## Crystals of two elements: formation energy, density and mean nearest-neighbour distance

Using UPET with PET-OMAD-S, the formation energy, density and mean nearest-neighbour distance were calculated for 12 crystals of two elements. The table shows the results. Unlike the other columns, the mean atomic mass is not calculated but taken from the formula.

| crystal | structure | formation energy (eV/atom) | mean atomic mass (u) | density (g/cm³) | mean nearest-neighbour distance (Å) |
|---|---|---|---|---|---|
| Sn9C | Cm | 0.2794 | 108 | 5.992 | 2.579 |
| Ge5C7 | Pmm2 | 0.7823 | 37 | 5.709 | 1.846 |
| TiCu | P3m1 | 0.0571 | 56 | 6.630 | 2.595 |
| CuCl | wurtzite | -0.4050 | 49 | 4.451 | 2.269 |
| Cu2Te | I4_1/amd | 0.2356 | 85 | 7.123 | 2.473 |
| Al5Ga | C2/m | 0.0068 | 34 | 3.478 | 2.832 |
| TiAl4 | R-3m | -0.1080 | 31 | 3.195 | 2.787 |
| SiPb | wurtzite | 0.4554 | 118 | 6.618 | 2.673 |
| Ga2Re | P6_3/mmc | 0.2878 | 109 | 11.371 | 2.492 |
| InSb | wurtzite | -0.0715 | 118 | 5.677 | 2.820 |
| ZnRe2 | I4/mmm | 0.1430 | 146 | 17.229 | 2.610 |
| KN3 | P4/mmm | -0.2433 | 20 | 1.981 | 1.620 |

Looking at the density column, the highest value belongs to ZnRe2 (17.229 g/cm³) and the lowest to KN3 (1.981 g/cm³). In most cases, a crystal with a higher density also has a higher mean atomic mass. The tendency does not hold for TiCu and InSb: TiCu has the higher density, 6.630 g/cm³ against 5.677 g/cm³, but a lower mean atomic mass, 56 u against 118 u. For InSb, the mean atomic mass is higher than for TiCu, yet the density is lower. This comes from the room each atom takes up, 34.6 Å³ against 14.0 Å³. With density equal to mean atomic mass over volume per atom, the volume wins. Take TiCu (density 6.630 g/cm³, mean atomic mass 56 u) and SiPb (density 6.618 g/cm³, mean atomic mass 118 u): nearly the same density, but clearly different mean atomic mass.